### Effective electron mass, effective hole mass and mean nearest-neighbour distance of selected crystals of three elements

Below, 9 crystals of three elements with their effective electron mass, effective hole mass and mean nearest-neighbour distance, each value calculated at the r2SCAN level in VASP 6.6.1.

```
crystal           electron mass (mₑ)  hole mass (mₑ)  mean nearest-neighbour distance (Å)
Al4SbAs3 (Cm)                  0.232            0.30                                 2.49
Zn3BeS4 (R3m)                  0.228            0.46                                 2.24
Cu3PS3 (R3c)                   0.499            0.64                                 2.19
SrSnO3 (P6_3mc)                0.374            2.01                                 2.16
CaTiN2 (P3m1)                  2.167            0.71                                 2.15
Au2PbO4 (I4_1/a)               1.095            2.06                                 2.10
Ga5In3N8 (P3m1)                0.108            0.46                                 1.98
MgZn3O4 (Cmc2_1)               0.253            0.83                                 1.97
Si3GeO8 (C2)                   0.579            2.40                                 1.63
```

Of all entries, Al4SbAs3 has the largest mean nearest-neighbour distance, at 2.49 Å. Si3GeO8 has the smallest, at 1.63 Å. Sorting by mean nearest-neighbour distance roughly reverses the order by effective hole mass, with a larger mean nearest-neighbour distance usually meaning a smaller effective hole mass. The tendency breaks for SrSnO3 and Ga5In3N8. Although the mean nearest-neighbour distance of SrSnO3 (2.16 Å) is larger than that of Ga5In3N8 (1.98 Å), the effective hole mass of SrSnO3 (2.01 mₑ) is larger than that of Ga5In3N8 (0.46 mₑ). A further exception is Au2PbO4 against MgZn3O4. Au2PbO4 has 2.10 Å for mean nearest-neighbour distance and MgZn3O4 has 1.97 Å, so Au2PbO4 has the larger mean nearest-neighbour distance, while the effective hole mass of Au2PbO4 (2.06 mₑ) is larger than that of MgZn3O4 (0.83 mₑ).